This page gives calculated mean nearest-neighbour distance and surface energy for 12 films that contain nitrogen. The calculations were done in UPET 0.3.1 at the PET-OMat-S level.

| crystal | crystal structure | film | mean nearest-neighbour distance (Å) | surface energy (J/m²) |
|---|---|---|---|---|
| Hf2TiCN2(010) | Imm2 | 4.5 Å | 2.1351 | 1.35 |
| GaAgBrN(11-20) | R3m | 10.0 Å | 2.1197 | 0.10 |
| Ti3Nb2N5(001) | Immm | 22.8 Å | 2.1159 | 2.15 |
| Ta2W2CN3(100) | Imm2 | 4.4 Å | 2.0949 | 2.63 |
| HfWN2(11-20) | P-6m2 | 4.4 Å | 2.0948 | 2.03 |
| NbMoN2(11-20) | P-6m2 | 7.3 Å | 2.0892 | 1.49 |
| Nb2CrWN2(110) | P4mm | 8.7 Å | 2.0798 | 1.81 |
| Ti2Mo2CN(100) | I-4m2 | 4.2 Å | 2.0208 | 1.81 |
| GaInN2(100) | Pmn2_1 | 5.1 Å | 1.9547 | 1.35 |
| GaN(110) | zinc blende | 11.3 Å | 1.9333 | 1.74 |
| AlN(10-10) | wurtzite | 10.8 Å | 1.8488 | 2.16 |
| ZnSiN2(11-20) | R3m | 6.1 Å | 1.7601 | 1.08 |

- Ta2W2CN3(100) comes out with the highest surface energy, at 2.63 J/m², while GaAgBrN(11-20) has the lowest surface energy, at 0.10 J/m².
- Sorting by mean nearest-neighbour distance does not bring the surface energy into any recognisable order.
- If we split the table, the 3 crystals that contain gallium average 1.06 J/m² in surface energy, and the remaining ones 1.83 J/m².